## Crystals of two elements: calculated formation energy and mean nearest-neighbour distance

The table lists 13 crystals of two elements with their formation energy and mean nearest-neighbour distance, calculated with PBE in VASP 6.6.1.

| crystal | formation energy (eV/atom) | mean nearest-neighbour distance (Å) |
|---|---|---|
| AlSb (WC type) | 0.275 | 3.1297 |
| Al3In (P6_3/mmc) | 0.166 | 2.8870 |
| In2Cu (R3m) | 0.132 | 2.7700 |
| Ta3As5 (Pmmm) | −0.060 | 2.7414 |
| PdIr4 (C2/m) | 0.060 | 2.7056 |
| ZnTe (zinc blende) | −0.465 | 2.6762 |
| Cu2Pt (C2/m) | −0.113 | 2.5842 |
| HfC (WC type) | −0.248 | 2.3663 |
| Cr3Ga (Pm-3n) | −0.036 | 2.3634 |
| FeP (Pnma) | −0.630 | 2.2274 |
| Nb8C5 (R-3m) | −0.588 | 2.1869 |
| TaO2 (rutile) | −2.585 | 2.0253 |
| Fe4B3 (C2/c) | −0.323 | 1.9671 |

Among these crystals, TaO2 has the lowest formation energy, −2.585 eV/atom, while that of AlSb is highest, 0.275 eV/atom. Crystals with a larger mean nearest-neighbour distance mostly have a higher formation energy as well. For ZnTe and Cr3Ga, the mean nearest-neighbour distance is 2.6762 Å and 2.3634 Å, and the formation energy is −0.465 eV/atom and −0.036 eV/atom. Here the crystal with the larger mean nearest-neighbour distance has the lower formation energy, against the tendency.